Films with (0001) faces: work function and density of states near the Fermi level

This table collects work function and density of states near the Fermi level for 10 films with (0001) faces, each calculated with r2SCAN in VASP 6.6.1. The calculations start from structures already relaxed with PBEsol.

| crystal | crystal structure | film | work function (eV) | DOS within 0.2 eV of the Fermi level (states/eV per atom) |
|---|---|---|---|---|
| BaPb3(0001) | R-3m | 5.7 Å | 2.57 | 0.438 |
| TaGe2(0001) | – | 9 Å, Ta at the surface | 4.37 | 0.627 |
| NbSi2(0001) | P6_222 | 4.4 Å | 4.27 | 0.652 |
| Zr3N2(0001) | R-3c | 10.4 Å | 4.52 | 0.666 |
| VSi2(0001) | P6_422 | 10.5 Å | 4.15 | 0.853 |
| Ni3Au2(0001) | – | 10 Å, Au at the surface | 4.89 | 0.927 |
| CoNiPt(0001) | – | 12 Å, Pt at the surface | 4.97 | 0.977 |
| Ni(0001) | hcp | 14.1 Å | 5.04 | 1.581 |
| Ca2La3(0001) | – | 15 Å, Ca at the surface | 3.18 | 2.140 |
| Lu(0001) | – | 13 Å, Lu at the surface | 3.45 | 2.176 |

Of all entries, Ni(0001) has the largest work function (5.04 eV) and BaPb3(0001) the smallest (2.57 eV). In this table, density of states near the Fermi level and work function show no clear relation. A mean work function of 4.97 eV holds for the 3 crystals that contain nickel, against 3.79 eV for the rest.